Each row gives the calculated density and formation energy of one of 8 crystals of three elements (r2SCAN+D3(BJ), the unnamed code).

```
crystal  structure  density (g/cm³)  formation energy (eV/atom)
WMoN2        P-6m2           12.701                     -0.3587
TaMoN2       P-6m2           12.230                     -0.8779
HfV3N4       Pm-3m            8.541                     -1.3225
TaWS4          R3m            7.362                     -1.1246
Hf2TeS3      P-3m1            6.432                     -1.6451
BaTiSe3       P4mm            5.471                     -1.6906
Zn2SeS          Cm            4.832                     -0.9208
BaTiS3        P4mm            4.206                     -2.0013
```

The highest formation energy belongs to WMoN2 (-0.3587 eV/atom), the lowest to BaTiS3 (-2.0013 eV/atom). The density mostly rises with the formation energy: a higher formation energy tends to come with a higher density. Zn2SeS goes against this: its formation energy is higher than that of HfV3N4 (-0.9208 eV/atom against -1.3225 eV/atom), yet its density is lower (4.832 g/cm³ against 8.541 g/cm³). Averaged over the 3 crystals that contain nitrogen, the formation energy is -0.8530 eV/atom, against -1.4765 eV/atom for the remainder.